**Calculated substitution energy and maximum gap near the Fermi level for tin-doped crystals**

Calculations with PBEsol in VASP gave the substitution energy and maximum gap near the Fermi level of 12 tin-doped crystals shown in the table.

```
crystal       crystal structure                                                                defect  substitution energy (eV)  max. gap near the Fermi level (eV)
In2Bi2Sb2Te9                  –                                     Sn-doped, sheet, cell of 30 atoms                       0.1                                 0.2
ScInCu2O4                 P-3m1    Sn-doped, −1% biaxial strain in the (0001) plane, cell of 32 atoms                       0.7                                 0.3
LaPtSb             half-Heusler                                            Sn-doped, cell of 24 atoms                       0.6                                 0.3
Al2SbAs                    P3m1                                            Sn-doped, cell of 36 atoms                       1.6                                 0.3
GaIn3P4                    Amm2  Sn-doped, −0.75% biaxial strain in the (001) plane, cell of 32 atoms                       1.2                                 0.3
Y2ScGaN4                    R3m                                            Sn-doped, cell of 32 atoms                       0.5                                 0.4
AlAs                zinc blende                                            Sn-doped, cell of 32 atoms                       2.3                                 0.9
In2Ag3BiO6                 C2/m                                            Sn-doped, cell of 36 atoms                       0.8                                 1.7
Ta2O5                      Cmmm                                            Sn-doped, cell of 28 atoms                       6.2                                 2.3
ScGa2InO6                    R3                                            Sn-doped, cell of 40 atoms                       1.3                                 2.6
GaHO2                    Pmn2_1                                            Sn-doped, cell of 32 atoms                       2.6                                 2.6
LaAlO3                     Imma                                            Sn-doped, cell of 40 atoms                       7.3                                 3.7
```

The largest value of maximum gap near the Fermi level belongs to Sn-doped LaAlO3 (3.7 eV), the smallest to Sn-doped In2Bi2Sb2Te9 (0.2 eV). A higher substitution energy mostly goes with a larger maximum gap near the Fermi level. One exception: substitution energy is 1.6 eV for Sn-doped Al2SbAs and 0.8 eV for Sn-doped In2Ag3BiO6, while maximum gap near the Fermi level is 0.3 eV for Sn-doped Al2SbAs and 1.7 eV for Sn-doped In2Ag3BiO6, so the maximum gap near the Fermi level of Sn-doped Al2SbAs is smaller despite its higher substitution energy. Crystals that contain oxygen (6 entries) have a mean maximum gap near the Fermi level of 2.2 eV, the others one of 0.4 eV.

Each defect is neutral, and its energy is computed for atoms exchanged with the pure elements.